Table of crystals that contain nitrogen: minimum optical phonon frequency, Poisson's ratio and elastic constant C33

This table covers 8 crystals that contain nitrogen. For each, the minimum optical phonon frequency, Poisson's ratio and elastic constant C33 were computed with SevenNet-l3i5. SevenNet 0.13.0 was used.

<table>
<tr><th>crystal</th><th>min. optical phonon at Γ (cm⁻¹)</th><th>Poisson's ratio</th><th>C33 (GPa)</th></tr>
<tr><td>Cr2WMoN4 (P3m1)</td><td>52.65</td><td>0.3682</td><td>749</td></tr>
<tr><td>NbCr2MoN2 (P4mm)</td><td>49.47</td><td>0.3544</td><td>227</td></tr>
<tr><td>Sn3N4 (P6_3/m)</td><td>57.13</td><td>0.3461</td><td>225</td></tr>
<tr><td>ZrCrN2 (P4/mmm)</td><td>-182.00</td><td>0.3307</td><td>427</td></tr>
<tr><td>ZrCrN2 (P-3m1)</td><td>134.73</td><td>0.3112</td><td>419</td></tr>
<tr><td>Zr2HfN3 (I4/mmm)</td><td>115.53</td><td>0.2871</td><td>445</td></tr>
<tr><td>ZrNbCN (P3m1)</td><td>184.40</td><td>0.2868</td><td>492</td></tr>
<tr><td>TiVCN (P4/mmm)</td><td>146.44</td><td>0.2842</td><td>664</td></tr>
</table>

Of all entries, the minimum optical phonon frequency of ZrNbCN is highest (184.40 cm⁻¹). That of ZrCrN2 (P4/mmm) is lowest (-182.00 cm⁻¹). When the crystals are compared, a higher minimum optical phonon frequency is usually matched by a lower Poisson's ratio. Against this tendency, the Poisson's ratio of Cr2WMoN4 (0.3682) is higher than that of ZrCrN2 (P4/mmm) (0.3307), although Cr2WMoN4 has a higher minimum optical phonon frequency (52.65 cm⁻¹ against -182.00 cm⁻¹). If only the 4 crystals that contain chromium are taken, the mean minimum optical phonon frequency is 13.71 cm⁻¹. For the others, the mean is 125.88 cm⁻¹.

In the table, imaginary phonon frequencies are given as negative numbers. A negative entry indicates that the structure is not stable in this form.